Crystals that contain silver: formation energies

This table covers 14 crystals that contain silver. Its columns hold the formation energies, which we obtain from PBE calculations in VASP. Unlike the other columns, the mean atomic mass is not a calculated result but follows from the formula.

| crystal | mean atomic mass (u) | formation energy (eV/atom) |
|---|---|---|
| K4AgAuBi2 (C2/m) | 109.90 | -0.39 |
| Ni2AgAu (C2/m) | 105.56 | 0.20 |
| Ni3Cu2AgBi2 (Pmm2) | 103.63 | 0.16 |
| Ho2In12Fe7Ag4 (Cmmm) | 101.20 | 0.14 |
| FeAg7As4 (C2/c) | 92.55 | 0.12 |
| Ag2PtO2 (R-3m) | 88.56 | -0.13 |
| InCu2Ag (P3m1) | 87.45 | 0.06 |
| InAg7O4 (P2/m) | 77.83 | -0.18 |
| Mg2InAgSe4 (Cm) | 73.40 | -0.82 |
| Al2Cu3Ag3 (Pmm2) | 71.03 | -0.06 |
| LaAgO2 (P-6m2) | 69.69 | -2.00 |
| LiInAg6O4 (R-3m) | 69.41 | -0.37 |
| KAgO (R3m) | 54.32 | -0.46 |
| AgPO3 (Fd-3m) | 37.37 | -1.14 |

On the whole, the crystals with the higher mean atomic mass also have the higher formation energy. Compare K4AgAuBi2 and InCu2Ag. The mean atomic mass of K4AgAuBi2 is higher, 109.90 u against 87.45 u, but its formation energy is lower: -0.39 eV/atom against 0.06 eV/atom. Ni2AgAu has the highest formation energy in the table, 0.20 eV/atom, and LaAgO2 has the lowest formation energy, -2.00 eV/atom. A similar mean atomic mass does not guarantee a similar formation energy: LaAgO2 and LiInAg6O4 give 69.69 u and 69.41 u, but -2.00 eV/atom and -0.37 eV/atom.